I've put the mean nearest-neighbour distance and surface energy of 16 films with (100) faces into the table below. The figures come from PBEsol calculations run in VASP.

```
crystal          crystal structure    film  mean nearest-neighbour distance (Å)  surface energy (J/m²)
LiBiTeSe(100)               Pmn2_1   6.7 Å                                 2.78                   0.39
NaZnSb(100)                 P4/nmm  11.0 Å                                 2.82                   0.43
InSb(100)                    I-4m2   8.7 Å                                 2.98                   0.45
In3SbP2(100)                 I-4m2   4.3 Å                                 2.54                   0.46
Ga2InAs2P(100)                Imm2   4.1 Å                                 2.38                   0.55
Al2Ga3Sb5(100)                Imm2   8.7 Å                                 2.65                   0.59
Al2Ga3Sb4P(100)               Imm2   6.4 Å                                 2.57                   0.65
Al3SbAs2(100)                 Imm2  10.3 Å                                 2.48                   0.71
La2CuO4(100)                I4/mmm   7.9 Å                                 2.13                   1.08
VRuO4(100)                    Cmmm  13.0 Å                                 1.88                   1.09
MgGaN(100)                  P4/nmm   4.8 Å                                 1.91                   1.59
VMnAs(100)                  P4/nmm   3.6 Å                                 2.38                   1.65
ZrCuSiAs(100)               P4/nmm   5.5 Å                                 2.51                   1.91
CoCu(100)                     C2/m  10.1 Å                                 2.40                   1.98
CoNiB2(100)                   C2/m   3.6 Å                                 1.95                   2.52
FeNi(100)                     Pmmn   6.3 Å                                 2.38                   2.68
```

The surface energy ranges from 0.39 J/m² for LiBiTeSe(100) up to 2.68 J/m² for FeNi(100). On the whole, crystals with a larger mean nearest-neighbour distance have a lower surface energy, though not without exceptions. FeNi(100) has a larger mean nearest-neighbour distance than VRuO4(100) (2.38 Å against 1.88 Å), but its surface energy, 2.68 J/m², is higher than that of VRuO4(100), 1.09 J/m². The same happens with ZrCuSiAs(100) and Ga2InAs2P(100). ZrCuSiAs(100) has the larger mean nearest-neighbour distance, at 2.51 Å compared with 2.38 Å, and yet its surface energy is higher, at 1.91 J/m² compared with 0.55 J/m² for Ga2InAs2P(100).